Formation energy, band gap, density and mean nearest-neighbour distance for a set of crystals of space group P6_3/mmc that contain oxygen

The table below lists formation energy, band gap, density and mean nearest-neighbour distance for 13 crystals of space group P6_3/mmc that contain oxygen. All values were calculated with PBE in CP2K 2026.2.

```
crystal,formation energy (eV/atom),band gap (eV),density (g/cm³),mean nearest-neighbour distance (Å)
TiO2,-3.01,3.2,1.782,1.821
LiO,-1.42,2.0,2.285,1.812
Ca3BPO3,-2.36,2.4,2.583,1.976
GeO2,-1.33,2.4,2.691,1.737
SnO2,-0.97,1.1,2.804,1.935
Sr3BPO3,-2.32,2.0,3.710,2.072
NaCoO2,-1.29,0.8,4.820,2.060
BaO,-2.48,2.3,4.975,2.642
AlInO3,-2.23,2.0,5.563,1.960
Zn2In2O5,-1.39,0.7,5.970,2.049
LaLuO3,-3.43,3.2,7.286,2.240
BaReO3,-1.95,0.0,7.907,2.199
InAuO2,-0.94,0.0,9.164,2.112
```

The density ranges from 1.782 g/cm³ for TiO2 to 9.164 g/cm³ for InAuO2. As a general tendency, the mean nearest-neighbour distance is larger in crystals whose density is higher. Compare AlInO3 and Sr3BPO3: the density is higher for AlInO3 (5.563 g/cm³ against 3.710 g/cm³), while the mean nearest-neighbour distance of AlInO3 is smaller (1.960 Å against 2.072 Å). The mean density comes to 6.899 g/cm³ across the 3 crystals that contain indium, and to 4.084 g/cm³ across the others. PBE usually gives volumes slightly larger than measured, and so densities slightly too low.